Results for crystals that contain selenium: basal-plane lattice thermal conductivity at 300 K, volume per atom, formation energy and electronic permittivity

We computed basal-plane lattice thermal conductivity at 300 K, volume per atom, formation energy and electronic permittivity with PBEsol in VASP for 10 crystals that contain selenium, and the table gives the results.

| crystal | basal-plane lattice thermal conductivity at 300 K (W/(m K)) | volume per atom (Å³) | formation energy (eV/atom) | electronic relative permittivity |
|---|---|---|---|---|
| Be2SeS (I-42d) | 57 | 15.5 | −0.94 | 5.8 |
| ZnBeSe2 (R3m) | 24 | 19.6 | −0.69 | 6.7 |
| ScBSe3 (R-3c) | 2 | 21.8 | −0.76 | 9.6 |
| Na4SeS (P4/mmm) | 4 | 24.3 | −1.05 | 3.8 |
| MgAl2Se4 (I-42m) | 12 | 24.7 | −0.93 | 5.8 |
| Mg2Zn2CdSe5 (I-4m2) | 8 | 25.0 | −0.85 | 6.3 |
| Ga2CdSe4 (I-4) | 4 | 25.3 | −0.59 | 7.8 |
| RbLiSe (P4/nmm) | 2 | 25.8 | −1.20 | 4.2 |
| CsLiSe (P4/nmm) | 2 | 28.0 | −1.21 | 4.6 |
| CsLaSe2 (R-3m) | 2 | 34.9 | −1.79 | 5.5 |

The highest electronic permittivity in the table belongs to ScBSe3 (9.6), the lowest to Na4SeS (3.8). The formation energy and the electronic permittivity tend to go up together: where the formation energy is higher, the electronic permittivity is mostly higher as well. The tendency does not hold for Na4SeS compared with CsLaSe2. Although the formation energy of Na4SeS is higher, at −1.05 eV/atom against −1.79 eV/atom, its electronic permittivity of 3.8 is lower than the 5.5 of CsLaSe2.